**Electron affinity, ionisation energy and band gap in films with (0001) faces, calculated values**

This table covers 7 films with (0001) faces. It shows the electron affinity, ionisation energy and band gap of each. The values were computed with PW91, using GPAW. All structures had been relaxed with PBEsol before this step.

```json
[
  {"crystal": "Ge3N4(0001)", "crystal structure": "P6_3/m", "film": "7.7 Å", "electron affinity (eV)": 5.134, "ionisation energy (eV)": 6.0, "band gap (eV)": 0.9},
  {"crystal": "In2O3(0001)", "crystal structure": "R-3c", "film": "9.7 Å", "electron affinity (eV)": 5.112, "ionisation energy (eV)": 6.6, "band gap (eV)": 1.5},
  {"crystal": "SiO2(0001)", "crystal structure": "P3_221", "film": "12.7 Å", "electron affinity (eV)": 4.539, "ionisation energy (eV)": 8.4, "band gap (eV)": 3.9},
  {"crystal": "Si3N4(0001)", "crystal structure": "P6_3/m", "film": "4.4 Å", "electron affinity (eV)": 4.576, "ionisation energy (eV)": 5.9, "band gap (eV)": 1.3},
  {"crystal": "GaInO3(0001)", "crystal structure": "R-3", "film": "18.8 Å", "electron affinity (eV)": 4.536, "ionisation energy (eV)": 6.3, "band gap (eV)": 1.8},
  {"crystal": "LiNbO3(0001)", "crystal structure": "R-3", "film": "18.9 Å", "electron affinity (eV)": 3.034, "ionisation energy (eV)": 6.9, "band gap (eV)": 3.8},
  {"crystal": "AlGaO3(0001)", "crystal structure": "R-3", "film": "17.7 Å", "electron affinity (eV)": 2.814, "ionisation energy (eV)": 6.7, "band gap (eV)": 3.8}
]
```

The band gap ranges from 0.9 eV to 3.9 eV. The low end is Ge3N4(0001). The high end is SiO2(0001). The ionisation energy mostly grows with the band gap. A few crystals may break this pattern. Si3N4(0001) and Ge3N4(0001) go against this tendency. Si3N4(0001) has the larger band gap, 1.3 eV against 0.9 eV. Yet its ionisation energy is lower, 5.9 eV against 6.0 eV.